Using VASP and r2SCAN, the work function and density of states near the Fermi level were calculated for 19 films that contain ruthenium. The results are tabulated below. Before these calculations, all structures were relaxed with PBE.

| crystal | crystal structure | film | work function (eV) | DOS within 0.2 eV of the Fermi level (states/eV per atom) |
|---|---|---|---|---|
| CoRuSi2(100) | – | 9 Å, Ru at the surface | 4.4 | 0.436 |
| CoNiRuSi6(100) | Imm2 | 3.8 Å | 4.8 | 0.461 |
| TiRu(110) | CsCl type | 13.1 Å | 4.5 | 0.575 |
| LaRu2P2(100) | I4/mmm | 8.1 Å | 4.1 | 0.610 |
| TiNbRu2(110) | P4/mmm | 6.6 Å | 4.6 | 0.678 |
| Fe2NiRu(110) | P4/mmm | 8.4 Å | 4.8 | 0.688 |
| Ru3Re(0001) | P6_3/mmc | 6.5 Å | 4.9 | 0.696 |
| V2CoRuSi2(100) | Pmn2_1 | 7.4 Å | 4.7 | 0.727 |
| NbAlRu2(110) | Heusler | 6.6 Å | 4.5 | 0.730 |
| TiTaRu2(110) | P4/mmm | 6.6 Å | 4.7 | 0.735 |
| AlRu(110) | CsCl type | 8.5 Å | 4.7 | 0.821 |
| TaNbRu2(110) | P4/mmm | 6.5 Å | 4.6 | 0.835 |
| Co5Ru(001) | P2/m | 12.4 Å | 5.1 | 0.838 |
| NiPd2RuGe2(001) | P-4m2 | 13.0 Å | 4.7 | 0.878 |
| Ru2N(11-20) | R-3m | 4.1 Å | 5.2 | 0.997 |
| NiCuRu(110) | I4mm | 3.7 Å | 4.9 | 1.407 |
| RhRu(11-20) | R-3m | 8.1 Å | 4.3 | 1.429 |
| ScRu(110) | CsCl type | 4.5 Å | 4.1 | 1.506 |
| NiRu(10-10) | R-3m | 4.5 Å | 4.7 | 1.884 |

The densities of states near the Fermi level range from 0.436 states/eV per atom for CoRuSi2(100) to 1.884 states/eV per atom for NiRu(10-10). Comparing the work function with the density of states near the Fermi level across the table reveals no consistent pattern. A mean density of states near the Fermi level of 0.541 states/eV per atom is found for the 3 crystals that contain silicon, against 0.957 states/eV per atom for all other entries.